Below are 11 point defects in crystals that contain cadmium with their gap between filled and empty levels and defect formation energy. The values come from calculations with PBEsol, run in Quantum ESPRESSO.

```
crystal     crystal structure                                                                       defect  gap between filled and empty levels (eV)  defect formation energy (eV)
Zn3Cd2S5                  R3m                                    S vacancy (site 1 of 5), cell of 29 atoms                                      1.59                           2.1
Mg2Zn3CdO6               P3m1                                          Zn-on-Cd antisite, cell of 48 atoms                                      1.42                          −0.6
Cd2SeS                  P-4m2  Se-on-S antisite, +1.5% biaxial strain in the (001) plane, cell of 32 atoms                                      0.58                           0.1
ZnCd4Te4Se                R3m                                   Te vacancy (site 1 of 4), cell of 29 atoms                                      0.55                           2.4
CdSnO3                   C2/m                                          Sn-on-Cd antisite, cell of 30 atoms                                      0.52                          −0.2
Zn4CdTe4Se                R3m                                   Te vacancy (site 3 of 4), cell of 29 atoms                                      0.45                           3.1
Cd2TeSe                   R3m                                          Te-on-Se antisite, cell of 28 atoms                                      0.23                           0.3
CdHgTeSe                 P3m1                                          Hg-on-Se antisite, cell of 36 atoms                                      0.00                           2.5
CdHgPI                   Pmm2                                                  I vacancy, cell of 31 atoms                                      0.00                           2.8
In2CdO4                spinel                                                 Cd vacancy, cell of 27 atoms                                      0.00                           5.8
Ga2CdGeN4                 I-4                                   Ga vacancy (site 1 of 2), cell of 31 atoms                                      0.00                           7.0
```

Crystals that contain zinc, 4 of them, have a mean gap between filled and empty levels of 1.00 eV. The remaining ones have a mean of 0.19 eV. Most pairs of crystals follow one pattern. The one with the higher defect formation energy has the smaller gap between filled and empty levels. The S vacancy in Zn3Cd2S5 and the Sn-on-Cd antisite in CdSnO3 go against this. The defect formation energy of the S vacancy in Zn3Cd2S5 is higher, 2.1 eV against −0.2 eV. Yet its gap between filled and empty levels is larger, 1.59 eV against 0.52 eV. The Te vacancy in ZnCd4Te4Se against the Te-on-Se antisite in Cd2TeSe is a further exception. For the Te vacancy in ZnCd4Te4Se the defect formation energy is 2.4 eV, for the Te-on-Se antisite in Cd2TeSe it is 0.3 eV, so the Te vacancy in ZnCd4Te4Se has the higher defect formation energy. The gap between filled and empty levels of the Te vacancy in ZnCd4Te4Se is 0.55 eV, which is larger than 0.23 eV.

Defect energies are for neutral defects. Atoms are taken from or given to the pure elements.